For 6 crystals of space group R-3m I have computed the band gaps with r2SCAN, using Quantum ESPRESSO. The results are collected in the table below. I did not relax the structures with the method used for the properties but beforehand, with PBEsol. Unlike the other columns, the mean atomic mass requires no calculation of the kind described here, since it is fixed by the formula.

| crystal | mean atomic mass (u) | band gap (eV) |
|---|---|---|
| Li | 7 | 0.0 |
| NaClF2 | 24 | 3.4 |
| ZrTi2B6 | 28 | 0.0 |
| KClF2 | 28 | 3.8 |
| RbClF2 | 40 | 3.9 |
| YOF | 41 | 5.6 |

A steady rise of the band gap appears in the series NaClF2 3.4 eV, KClF2 3.8 eV, RbClF2 3.9 eV, in which only one element changes, moving down a group. A larger band gap goes, in most cases, with a higher mean atomic mass. A counterexample: NaClF2 (band gap 3.4 eV, mean atomic mass 24 u) and ZrTi2B6 (band gap 0.0 eV, mean atomic mass 28 u). The band gap of NaClF2 is larger, yet its mean atomic mass is lower.